Crystals that contain antimony: volume per atom and Young's modulus

I ran PBEsol calculations in VASP for 11 crystals that contain antimony, and the table gives the resulting volume per atom and Young's modulus.

| crystal | volume per atom (Å³) | Young's modulus (GPa) |
|---|---|---|
| Rb2NbSbO6 (Fm-3m) | 13.01 | 298 |
| LiZnSb (half-Heusler) | 20.88 | 72 |
| Ga4SbAs2P (Pm) | 23.43 | 99 |
| Al3GaSbAs3 (Amm2) | 24.43 | 90 |
| MgSb2 (P2_1/m) | 25.95 | 45 |
| MgSiSbAs (I2_12_12_1) | 26.47 | 59 |
| Al5Sb3As2 (Imm2) | 26.59 | 82 |
| KNa3Mg4Sb4 (I4mm) | 28.21 | 37 |
| CdSiSb2 (I-42d) | 29.86 | 63 |
| AlGaIn2Sb4 (I-4) | 31.62 | 64 |
| KHgSb (P6_3/mmc) | 33.93 | 37 |

At the upper end of the volume per atom values is KHgSb with 33.93 Å³. At the lower end is Rb2NbSbO6 with 13.01 Å³. As a rule, though not without exceptions, a higher Young's modulus goes together with a smaller volume per atom in this table. This does not hold for AlGaIn2Sb4 and MgSb2. Although the Young's modulus of AlGaIn2Sb4 is higher (64 GPa compared with 45 GPa), its volume per atom is larger (31.62 Å³ compared with 25.95 Å³).